Below are the net spin moment per atom and density of states near the Fermi level of 6 crystals that contain manganese, each obtained from a BEEF-vdW calculation in VASP. The crystal structures were relaxed beforehand with PBEsol.

| crystal | structure | net moment per atom (μB) | DOS within 0.2 eV of the Fermi level (states/eV per atom) |
|---|---|---|---|
| MnAlPt | P6_3/mmc | 1.120 | 0.577 |
| MnNi5 | Cmmm | 1.023 | 1.009 |
| MnAlCo2 | Heusler | 1.005 | 0.511 |
| MnAu5 | Cmmm | 0.717 | 0.375 |
| Mn8Cr | I4/mmm | 0.640 | 1.731 |
| MnRu3Ge4 | R3 | 0.344 | 0.705 |

For MnAlPt the net spin moment per atom is 1.120 μB, the largest net spin moment per atom listed. For MnRu3Ge4 it is 0.344 μB, the smallest net spin moment per atom listed. Across these crystals, the density of states near the Fermi level does not follow the net spin moment per atom in any clear way.